This page collects calculated formation energy, volume per atom, density and net spin moment per atom for 11 crystals that contain vanadium. The calculations used r2SCAN in the unnamed code.

| crystal | structure | formation energy (eV/atom) | volume per atom (Å³) | density (g/cm³) | net moment per atom (μB) |
|---|---|---|---|---|---|
| VSi | zinc blende | 1.009 | 21.4 | 3.06 | 0.5 |
| VTl2CS | P-6m2 | 0.131 | 20.4 | 8.19 | 0.2 |
| V3Al | Pm-3n | -0.162 | 13.7 | 5.46 | 0.4 |
| ZrVN2Cl | I-4m2 | -1.142 | 15.5 | 4.41 | 0.0 |
| NaVS2 | P-3m1 | -1.329 | 18.3 | 3.14 | 0.5 |
| LiVS2 | P-3m1 | -1.377 | 15.9 | 3.18 | 0.5 |
| CsVI3 | P6_3/mmc | -1.398 | 40.6 | 4.62 | 0.6 |
| V2Mn2O7 | C2/m | -2.430 | 12.4 | 3.94 | 0.9 |
| TaVO4 | Cmc2_1 | -2.759 | 11.6 | 7.04 | 0.0 |
| Mg4VO5 | I4/m | -2.802 | 9.5 | 4.00 | 0.3 |
| ZrTiV2O8 | P1 | -3.030 | 10.5 | 4.84 | 0.2 |

In this table, volume per atom and formation energy tend to rise together. Compare CsVI3 (volume per atom 40.6 Å³, formation energy -1.398 eV/atom) with V3Al (volume per atom 13.7 Å³, formation energy -0.162 eV/atom). Here the crystal with the larger volume per atom has the lower formation energy. The 4 crystals that contain oxygen have a mean formation energy of -2.755 eV/atom. The others average -0.610 eV/atom.